## A computational survey of band gaps in crystals that contain scandium

We report the band gaps of 11 crystals that contain scandium, calculated at the TPSS level with Quantum ESPRESSO 7.5. The crystal structures had previously been relaxed with PBEsol. The mean atomic mass requires no calculation, as it is fixed by the chemical formula.

| crystal | band gap (eV) | mean atomic mass (u) |
|---|---|---|
| YScP2O8 (I-4m2) | 4.751 | 27.0 |
| SrSc2ZrO6 (P4/mmm) | 1.524 | 36.5 |
| Sc3Co2Si3 (Cmcm) | 0.000 | 42.1 |
| ScTi3C4 (Cmmm) | 0.000 | 29.6 |
| CuScO2 (P-6m2) | 0.000 | 35.1 |
| YScAl2O6 (P4/mmm) | 2.018 | 28.4 |
| YSc4AlN6 (Pm) | 0.228 | 31.6 |
| SrSc2TiO6 (P4/mmm) | 0.288 | 32.1 |
| Sc2O3 (R-3) | 4.423 | 27.6 |
| ScN (rock salt) | 0.000 | 29.5 |
| Sc2O3 (C2/m) | 4.045 | 27.6 |

Averaged over the 7 crystals that contain oxygen, the band gap is 2.436 eV. For the other crystals the mean is 0.057 eV. In broad terms, the band gap tends to be smaller where the mean atomic mass is higher. One exception is SrSc2ZrO6 relative to ScN. The mean atomic mass is 36.5 u for SrSc2ZrO6 and 29.5 u for ScN, but the band gap of SrSc2ZrO6, 1.524 eV, is larger than the 0.000 eV of ScN.